Here we look at 16 point defects in crystals that contain nitrogen. For each one, the table gives the maximum gap near the Fermi level and maximum atomic spin moment, calculated with WC using SIESTA. A different method, PBEsol, was used earlier to relax the crystal structures.

| crystal | crystal structure | defect | max. gap near the Fermi level (eV) | max. spin moment of an atom (μB) |
|---|---|---|---|---|
| Al2PN | R3m | P vacancy, cell of 27 atoms | 0.283 | 0.39 |
| GaN | wurtzite | N interstitial, cell of 37 atoms | 0.386 | 0.55 |
| InAlN2 | P3m1 | N interstitial, cell of 37 atoms | 0.500 | 0.36 |
| Ge3N4 | P6_3/m | Ge vacancy, cell of 27 atoms | 1.151 | 0.91 |
| Li12WMoN8 | P-4m2 | N vacancy (next to 6 Li and 1 Mo), cell of 43 atoms | 1.347 | 0.39 |
| Si2GeN4 | P2_1/m | Se-doped, cell of 28 atoms | 1.362 | 0.34 |
| Li2SnN2 | P-3m1 | Sn vacancy, cell of 29 atoms | 1.515 | 0.56 |
| Hf3Si3N8 | R3 | N vacancy (next to 1 Si), cell of 27 atoms | 1.588 | 0.29 |
| Si3N4 | P31c | Sb-doped, cell of 28 atoms | 1.597 | 0.30 |
| GaInB2N4 | I-4 | B vacancy (site 2 of 2), cell of 31 atoms | 1.600 | 0.52 |
| Ga3AlN4 | P-43m | Al vacancy, cell of 31 atoms | 1.686 | 0.61 |
| Si3Ge3N8 | C2 | Si vacancy (site 1 of 2), cell of 27 atoms | 2.157 | 0.62 |
| CaCN2 | R-3m | C vacancy, −0.5% biaxial strain in the (0001) plane, cell of 31 atoms | 2.385 | 0.81 |
| GaAlN2 | P3m1 | H interstitial, cell of 37 atoms | 2.462 | 0.21 |
| AlBN2 | P-4m2 | B vacancy, cell of 63 atoms | 2.756 | 0.52 |
| Si2N2O | Cmc2_1 | Si vacancy, cell of 29 atoms | 4.356 | 0.76 |

The maximum gap near the Fermi level runs from 0.283 eV for the P vacancy in Al2PN up to 4.356 eV for the Si vacancy in Si2N2O. The maximum gap near the Fermi level does not follow the maximum atomic spin moment in any clear way for these crystals.